### Crystals that contain arsenic, with computed band gaps

Calculations with PBE+SOC in GPAW 26.7.0 were carried out for 9 crystals that contain arsenic, and the resulting band gaps are tabulated below. The geometries were taken from an earlier relaxation carried out with PBEsol. The column of mean atomic masses was derived from the formulas, not from the calculations.

| crystal | structure | mean atomic mass (u) | band gap (eV) |
|---|---|---|---|
| AlAs | wurtzite | 51.0 | 1.637 |
| GaAlAs2 | Pmn2_1 | 61.6 | 1.124 |
| AlInAsP | Pmm2 | 61.9 | 1.070 |
| Y2AlAs3 | P-6m2 | 71.6 | 0.000 |
| AlIn2As3 | I-4m2 | 80.2 | 0.236 |
| La2AlAs3 | P-6m2 | 88.3 | 0.000 |
| SrCd2As2 | P-3m1 | 92.5 | 0.168 |
| Lu2AlAs3 | P-6m2 | 100.3 | 0.000 |
| TaAs | WC type | 127.9 | 0.000 |

On the whole, a higher mean atomic mass is accompanied by a smaller band gap, though some exceptions occur. The trend does not hold for SrCd2As2 and Y2AlAs3: although SrCd2As2 has the higher mean atomic mass of the two (92.5 u against 71.6 u), its band gap of 0.168 eV is larger than the 0.000 eV of Y2AlAs3.